For 17 crystals of three elements, the elastic constant C33, minimum optical phonon frequency, elastic constant C44 and elastic constant C12 were calculated with PET-OMat-S in UPET and are given in the table.

```
crystal	C33 (GPa)	min. optical phonon at Γ (cm⁻¹)	C44 (GPa)	C12 (GPa)
Hf3CN2 (P-3m1)	423.07	95	171.9	134
Zr6TiN7 (R-3m)	387.57	78	159.1	142
Co7NiSi8 (R3)	373.43	174	105.4	144
NbSiBi (P4/nmm)	161.29	86	96.3	93
VMo2N3 (P-6)	583.16	150	88.3	272
Ta2NbP3 (P-62c)	275.98	-65	71.4	154
TiAl2Co3 (P-3m1)	324.04	194	62.9	127
Zr2Nb3N5 (I4/mmm)	516.34	-188	60.1	262
MnGa2Ru (P4/mmm)	162.53	132	53.1	77
Ti3Co4Pt (R-3m)	282.55	101	52.8	156
Ta2SiN (P4/mmm)	449.91	-187	41.6	272
Cu2SnBi (P-6m2)	110.91	80	35.0	63
Mg4P2Se (P4/mmm)	136.41	53	31.8	21
MgZnSe2 (I-42d)	66.62	73	29.2	41
Fe2PI (P-6m2)	124.42	77	12.5	31
CoPd6Pt (R-3m)	300.39	60	12.4	145
Na2NiCl4 (I4_1/amd)	26.97	25	7.3	37
```

Where the elastic constant C33 is higher, the elastic constant C12 is usually higher too. An exception is Hf3CN2: its elastic constant C33 is higher than that of Ti3Co4Pt (423.07 GPa against 282.55 GPa), yet its elastic constant C12 is lower (134 GPa against 156 GPa). Crystals that contain nitrogen, 5 in number, have a mean elastic constant C33 of 472.01 GPa. For the others the mean is 195.46 GPa.

Negative entries among the phonon frequencies stand for imaginary modes, which show that the structure is unstable in this form.